# Band gap and volume per atom computed for crystals that contain caesium

The following data cover 19 crystals that contain caesium. For each crystal they give the band gap and volume per atom, calculated with PBEsol in GPAW.

| crystal | band gap (eV) | volume per atom (Å³) |
|---|---|---|
| Cs3RbBa4I12 (Pm) | 3.59 | 47.45 |
| CsI3 (Pnma) | 1.79 | 46.50 |
| Cs2GeSnI6 (R3m) | 0.20 | 42.94 |
| CsPbIBrCl (Pmmm) | 1.22 | 41.58 |
| Cs4Si3Te3 (Fmm2) | 0.00 | 41.00 |
| Cs2LiAsI6 (P4/mmm) | 0.00 | 38.91 |
| Cs4NiPdSb4 (C2/m) | 0.51 | 36.90 |
| CsKCa2P2 (Pmmm) | 0.00 | 34.84 |
| Cs2ZnCl4 (P2_1/m) | 4.54 | 32.87 |
| CsGeCl3 (P2_1/m) | 3.65 | 32.63 |
| Cs2MgHfBr6 (P-3m1) | 0.00 | 31.95 |
| Cs4NiPdAs4 (C2/m) | 0.48 | 31.92 |
| CsAgCl2 (P4/mmm) | 1.42 | 31.14 |
| CsLuSeS (P2/m) | 1.63 | 28.49 |
| Cs2ScAgCl6 (P4/mmm) | 1.80 | 27.83 |
| CsRbAu2O4 (Amm2) | 1.40 | 23.16 |
| CsGa7 (R-3m) | 0.00 | 22.98 |
| CsO2 (I4/mmm) | 0.00 | 22.25 |
| Cs2RbInF6 (Fm-3m) | 5.45 | 20.95 |

The volume per atom ranges from 20.95 Å³ for Cs2RbInF6 to 47.45 Å³ for Cs3RbBa4I12. The table shows no clear relation between the band gap and the volume per atom. The mean volume per atom is 43.48 Å³ over the 5 crystals that contain iodine. Over all other crystals it is 29.92 Å³. CsI3 and Cs2ScAgCl6 have nearly the same band gap, 1.79 eV and 1.80 eV. Their volumes per atom differ clearly, at 46.50 Å³ and 27.83 Å³.